## Density and bulk modulus of crystals that contain carbon

We calculated density and bulk modulus for 13 crystals that contain carbon with PBEsol, running the unnamed code. The values follow.

| crystal | density (g/cm³) | bulk modulus (GPa) |
|---|---|---|
| VMoC2 (R-3m) | 7.51 | 343 |
| Ta2NbC3 (I4/mmm) | 12.38 | 336 |
| Ta2WC3 (C2/m) | 15.06 | 360 |
| NbVCO (P3m1) | 7.24 | 268 |
| Si6Ge2Sn3C (P3) | 4.41 | 80 |
| TiSiC2 (P6_3mc) | 3.60 | 187 |
| InFe3C (Pm-3m) | 8.84 | 230 |
| HfAlC2 (P-6m2) | 7.26 | 168 |
| TiCdCo6C2 (P4/mmm) | 8.56 | 251 |
| TiTaNb2C4 (I-4m2) | 8.94 | 316 |
| Hf2TaNbC4 (P4/mmm) | 12.21 | 291 |
| SiCO4 (C222_1) | 2.84 | 54 |
| TaMo2C2N (P-3m1) | 10.97 | 343 |

The highest density is that of Ta2WC3, at 15.06 g/cm³, and the lowest is that of SiCO4, at 2.84 g/cm³. As a rule, though not in every case, the crystals with a higher bulk modulus also have a higher density. The tendency fails for VMoC2 and Hf2TaNbC4: bulk modulus 343 GPa against 291 GPa, density 7.51 g/cm³ against 12.21 g/cm³. The crystal with the higher bulk modulus, VMoC2, has the lower density.